Longitudinal speed of sound, shear modulus and Poisson's ratio of crystals of space group Cm

This table holds longitudinal speed of sound, shear modulus and Poisson's ratio for 10 crystals of space group Cm, all calculated in the unnamed code at the PBEsol level.

\begin{tabular}{lrrr}
\hline
crystal & longitudinal speed of sound (km/s) & shear modulus (GPa) & Poisson's ratio \\
\hline
K2Li3TlI3Br3 & 2.63 & 7.6 & 0.3267 \\
Hg2SeS & 3.07 & 14.5 & 0.3782 \\
Ca5MgSe6 & 3.85 & 5.4 & 0.4294 \\
AlGaInSb3 & 4.03 & 26.6 & 0.2711 \\
In7AsP6 & 4.67 & 31.4 & 0.2921 \\
Zn2AlAgS3O & 5.16 & 27.1 & 0.3509 \\
WSnO5 & 5.50 & 62.8 & 0.2940 \\
TaNbGa2O8 & 6.72 & 64.8 & 0.3432 \\
Sc2TiSiO7 & 8.07 & 58.0 & 0.3255 \\
Si2C & 9.61 & 88.4 & 0.2405 \\
\hline
\end{tabular}

As a rule, the longitudinal speed of sound is higher in crystals whose shear modulus is higher. Compare K2Li3TlI3Br3 and Ca5MgSe6: shear modulus is 7.6 GPa and 5.4 GPa, longitudinal speed of sound is 2.63 km/s and 3.85 km/s. So K2Li3TlI3Br3 has the higher shear modulus but the lower longitudinal speed of sound.

For the 4 crystals that contain oxygen, the mean shear modulus comes to 53.2 GPa. The other crystals give 29.0 GPa. The highest shear modulus in the table belongs to Si2C (88.4 GPa), the lowest to Ca5MgSe6 (5.4 GPa).